## Computed values of change in volume per atom and distance to the site's neighbours for point defects in crystals that contain nitrogen

Calculations with PET-OMat-S in UPET were carried out for 14 point defects in crystals that contain nitrogen. The table gives the resulting change in volume per atom and distance to the site's neighbours.

```
crystal	crystal structure	defect	change in volume (%)	mean distance to neighbours (Å)
MgGeN2	P3m1	Si-doped, cell of 36 atoms	-1.172	1.667
GaInN2	P3m1	Sc-doped, cell of 36 atoms	-0.567	2.083
GaAl3N4	P-43m	O-doped, cell of 32 atoms	-0.316	1.994
AlN	wurtzite	4.17% O	-0.283	1.973
Mg2SiSnN4	I-4	O-doped, cell of 32 atoms	-0.130	1.797
AlGa3AsN3	P3m1	16.7% C	0.850	2.026
Ti3CrN4	P4/mmm	B-doped, cell of 32 atoms	1.121	2.146
Al2PN	P3m1	Mg-doped, +1% biaxial strain in the (0001) plane, cell of 36 atoms	1.181	2.029
Al2GaN3	P3m1	C-doped, cell of 24 atoms	1.663	1.952
TaNbCN	P3m1	S-doped, cell of 36 atoms	1.881	2.373
AlGa3In2N6	P3m1	Cd-doped, cell of 48 atoms	1.954	2.232
BN	wurtzite	12.5% C	1.975	1.596
AlGaIn3N5	R3m	Pb-doped, cell of 40 atoms	2.614	2.247
Y2C3N6	C2/m	16.7% As	27.950	1.804
```

Within this set, the distance to the site's neighbours shows no evident dependence on the change in volume per atom.